Here I report calculated minimum direct gap, electron affinity and ionisation energy for 16 films with (100) faces. All values come from r2SCAN+rVV10 calculations carried out in VASP 6.6.1. The geometries come from an earlier relaxation with r2SCAN, not from the method used for the properties.

```
crystal,crystal structure,film,minimum direct gap (eV),electron affinity (eV),ionisation energy (eV)
Al2O3(100),C2/m,22.9 Å,5.44,1.9,7.1
SiO2(100),I4_1/amd,7.0 Å,5.44,2.3,7.5
ZrO2(100),P4_2/nmc,3.6 Å,4.13,2.4,6.4
TiO2(100),rutile,4.6 Å,3.63,4.7,8.3
Bi2O3(100),P2_1/c,10.8 Å,3.00,1.9,4.7
AlInAsP(100),Pmn2_1,4.1 Å,2.19,3.6,5.8
GaInS3(100),C2/m,8.0 Å,2.14,5.1,7.1
ThSeO(100),P4/nmm,10.0 Å,1.82,2.7,4.5
SnPb2Se3(100),Immm,4.3 Å,1.81,3.3,4.9
TlS(100),I4/mcm,7.7 Å,1.78,4.4,6.1
Ga2AsN(100),Pmn2_1,7.1 Å,1.67,4.0,5.5
ZrS2(100),Pca2_1,12.8 Å,1.61,3.0,4.5
Sn4PbSe5(100),I4/mmm,4.2 Å,1.56,3.5,4.9
SiGe2(100),Imma,"7.9 Å, H-capped",1.42,3.2,4.6
Al2InSbAs2(100),Imm2,10.5 Å,1.19,4.3,5.1
SiGe3(100),C2/m,"19.5 Å, H-capped",0.91,3.6,4.5
```

- Averaged over the 6 crystals that contain oxygen, the minimum direct gap is 3.91 eV. The remaining crystals average 1.63 eV.
- I observe a tendency for the minimum direct gap to increase along with the ionisation energy, with some exceptions.
- An exception: Al2InSbAs2(100) has a higher ionisation energy than ThSeO(100) (5.1 eV against 4.5 eV), yet its minimum direct gap of 1.19 eV is smaller than the 1.82 eV of ThSeO(100).